### Crystals that contain tin: effective electron mass, density and minimum direct gap

Values of effective electron mass, density and minimum direct gap for 6 crystals that contain tin are given below. They were computed with VASP 6.6.1 using mBEEF.

<table>
<tr><th>crystal</th><th>electron mass (mₑ)</th><th>density (g/cm³)</th><th>minimum direct gap (eV)</th></tr>
<tr><td>GaAuSnS4</td><td>0.2</td><td>5.0</td><td>1.25</td></tr>
<tr><td>Cd2SiSnP4</td><td>0.1</td><td>4.4</td><td>1.68</td></tr>
<tr><td>HfSnS4</td><td>0.6</td><td>3.8</td><td>2.05</td></tr>
<tr><td>GaAgSnS4</td><td>0.3</td><td>4.0</td><td>1.91</td></tr>
<tr><td>LiGaSnS4</td><td>0.5</td><td>3.2</td><td>2.82</td></tr>
<tr><td>NaGaSnS4</td><td>0.5</td><td>3.0</td><td>2.95</td></tr>
</table>

Of all entries, HfSnS4 has the largest effective electron mass, at 0.6 mₑ, and Cd2SiSnP4 the smallest, at 0.1 mₑ. Crystals with a larger minimum direct gap tend to have a larger effective electron mass. One exception: minimum direct gap is 2.95 eV for NaGaSnS4 and 2.05 eV for HfSnS4, while effective electron mass is 0.5 mₑ for NaGaSnS4 and 0.6 mₑ for HfSnS4, so the effective electron mass of NaGaSnS4 is smaller despite its larger minimum direct gap.